**Crystals with the wurtzite structure compared by linear thermal expansion coefficient at 300 K, elastic constant C44 and minimum optical phonon frequency**

Below are the linear thermal expansion coefficient at 300 K, elastic constant C44 and minimum optical phonon frequency of 11 crystals with the wurtzite structure. Each value comes from a PBEsol calculation carried out in Quantum ESPRESSO 7.5.

```
crystal  linear thermal expansion at 300 K (×10⁻⁶/K)  C44 (GPa)  min. optical phonon at Γ (cm⁻¹)
InSb                                            4.64         16                            27.68
CuBr                                            9.98         10                            33.05
InP                                             4.20         26                            49.85
ZnSe                                            7.05         23                            51.13
GaP                                             4.68         42                            74.12
SnC                                             4.00         75                            97.57
AlP                                             2.63         36                            99.04
BAs                                             3.89        107                           130.34
BP                                              2.79        134                           209.64
AlN                                             2.99        111                           235.66
SiC                                             2.25        150                           253.37
```

The largest linear thermal expansion coefficient at 300 K belongs to CuBr (9.98 ×10⁻⁶/K) and the smallest to SiC (2.25 ×10⁻⁶/K). The linear thermal expansion coefficient at 300 K and the minimum optical phonon frequency largely run against each other: a larger linear thermal expansion coefficient at 300 K usually comes with a lower minimum optical phonon frequency. One exception is ZnSe, which has a larger linear thermal expansion coefficient at 300 K than InSb (7.05 ×10⁻⁶/K against 4.64 ×10⁻⁶/K) but a higher minimum optical phonon frequency (51.13 cm⁻¹ against 27.68 cm⁻¹).